For 13 crystals of space group C2/m, the minimum direct gaps were calculated with r2SCAN in VASP. The values are collected in the following table. The geometries had been optimized with PBE prior to the calculations reported here. The mean atomic mass follows from the chemical formula, so it does not depend on the calculations.

<table>
<tr><th>crystal</th><th>mean atomic mass (u)</th><th>minimum direct gap (eV)</th></tr>
<tr><td>Na2CO3</td><td>17.66</td><td>4.57</td></tr>
<tr><td>CaV2O6</td><td>26.44</td><td>3.13</td></tr>
<tr><td>BaTi2O5</td><td>39.13</td><td>2.80</td></tr>
<tr><td>YSc2In2N5</td><td>47.85</td><td>1.91</td></tr>
<tr><td>Mg4ZnSe5</td><td>55.75</td><td>1.79</td></tr>
<tr><td>Sc2GaN3</td><td>33.61</td><td>1.50</td></tr>
<tr><td>KAu3S2</td><td>115.69</td><td>1.49</td></tr>
<tr><td>Sc4GaInN6</td><td>37.37</td><td>1.44</td></tr>
<tr><td>Ge2N2O</td><td>37.85</td><td>1.22</td></tr>
<tr><td>Sr2SnPbO6</td><td>59.71</td><td>1.20</td></tr>
<tr><td>Pb6Te5O</td><td>158.10</td><td>0.93</td></tr>
<tr><td>Pb6Se5O</td><td>137.84</td><td>0.67</td></tr>
<tr><td>Pb6S5O</td><td>118.29</td><td>0.65</td></tr>
</table>

A crystal with a higher mean atomic mass usually has a smaller minimum direct gap, with some exceptions. The trend does not hold for BaTi2O5 and Sc2GaN3. Although the mean atomic mass of BaTi2O5 is higher, at 39.13 u compared with 33.61 u, its minimum direct gap is larger: 2.80 eV against 1.50 eV. The minimum direct gap rises steadily along the series Pb6S5O 0.65 eV, Pb6Se5O 0.67 eV, Pb6Te5O 0.93 eV, in which one element descends its group of the periodic table.